Computed mean nearest-neighbour distance and net spin moment per atom for films with (001) faces

For this sheet I ran PBEsol calculations in the unnamed plane-wave code on 12 films with (001) faces. The table gives the resulting mean nearest-neighbour distance and net spin moment per atom.

```
crystal          crystal structure                    film  mean nearest-neighbour distance (Å)  net moment per atom (μB)
Ti2CrN3(001)                  Immm                   4.4 Å                               2.0236                       0.4
MnFeCo2(001)                     –  8 Å, Mn at the surface                               2.3720                       2.3
ZnAlCo4Cu2(001)                  –  8 Å, Zn at the surface                               2.4155                       0.7
FeCo(001)                        –  8 Å, Fe at the surface                               2.3785                       2.2
MnSe2(001)                    Pa-3                  11.6 Å                               2.3716                       0.7
NiWO4(001)                    P2/c                   7.3 Å                               1.8432                       0.3
FeSbTe(001)                 P2_1/c                  17.6 Å                               2.4724                       0.1
CrCoSi2(001)                  P2_1                   9.0 Å                               2.3048                       0.4
CoCu3(001)                    Cmcm                   5.3 Å                               2.4089                       0.4
VInO3(001)                    Pnma                  10.4 Å                               1.9584                       0.3
CoRu(001)                     Cmcm                   7.8 Å                               2.3875                       0.6
Fe2As(001)                  P4/nmm                   5.8 Å                               2.4522                       1.3
```

The net spin moment per atom is largest for MnFeCo2(001), with 2.3 μB, and smallest for FeSbTe(001), with 0.1 μB. In this table I find no clear relation between the net spin moment per atom and the mean nearest-neighbour distance. Averaged over the 4 crystals that contain iron, the net spin moment per atom is 1.5 μB. The remaining crystals average 0.5 μB.